The table lists the c-axis Drude plasma energy, c-axis product of resistivity and mean free path and density of states near the Fermi level of 17 crystals that contain ruthenium, calculated with r2SCAN in the unnamed code. Before these calculations, all structures had been relaxed with PBEsol.

| crystal | structure | c-axis Drude plasma energy (eV) | c-axis product of resistivity and mean free path (×10⁻¹⁶ Ω m²) | DOS within 0.2 eV of the Fermi level (states/eV per atom) |
|---|---|---|---|---|
| NbAlRu2 | P4/mmm | 2.780 | 36.550 | 0.27 |
| CoRuSi2 | P4/mmm | 3.264 | 30.907 | 0.42 |
| Al4CuRu | I422 | 4.400 | 16.467 | 0.46 |
| Ti2NbRu3 | P4/mmm | 2.804 | 26.213 | 0.48 |
| TiAl2Ru3 | P-3m1 | 4.279 | 11.983 | 0.55 |
| Ti2Ru3W | P4/mmm | 3.702 | 14.839 | 0.56 |
| TiGaAgRu | I-4m2 | 4.254 | 16.523 | 0.57 |
| TiAlAgRu | I-4m2 | 3.861 | 18.248 | 0.61 |
| RuWN | P4/nmm | 3.592 | 18.004 | 0.65 |
| Ta2NbRu3 | P4/mmm | 4.189 | 11.230 | 0.68 |
| TiNbRu2 | P4/mmm | 3.984 | 13.582 | 0.68 |
| TiTaRu2 | P4/mmm | 4.753 | 8.702 | 0.70 |
| CuAg2Ru | P3m1 | 5.303 | 12.451 | 0.74 |
| TaNbRu2 | P4/mmm | 5.560 | 7.688 | 0.78 |
| IrRu | P-3m1 | 7.285 | 5.669 | 0.81 |
| AlCuRu | I4mm | 4.296 | 12.696 | 0.94 |
| TiTa2Ru3 | P-3m1 | 5.321 | 7.740 | 1.02 |

Of all entries, TiTa2Ru3 has the highest density of states near the Fermi level, 1.02 states/eV per atom, and NbAlRu2 the lowest, 0.27 states/eV per atom. The density of states near the Fermi level generally runs against the c-axis product of resistivity and mean free path: a larger c-axis product of resistivity and mean free path mostly comes with a lower density of states near the Fermi level. Compare RuWN and TiAl2Ru3: the c-axis product of resistivity and mean free path is 18.004 ×10⁻¹⁶ Ω m² for RuWN and 11.983 ×10⁻¹⁶ Ω m² for TiAl2Ru3, yet the density of states near the Fermi level of RuWN, 0.65 states/eV per atom, is higher than that of TiAl2Ru3, 0.55 states/eV per atom. Averaged over the 4 crystals that contain tantalum, the density of states near the Fermi level is 0.80 states/eV per atom, compared with 0.60 states/eV per atom for the rest.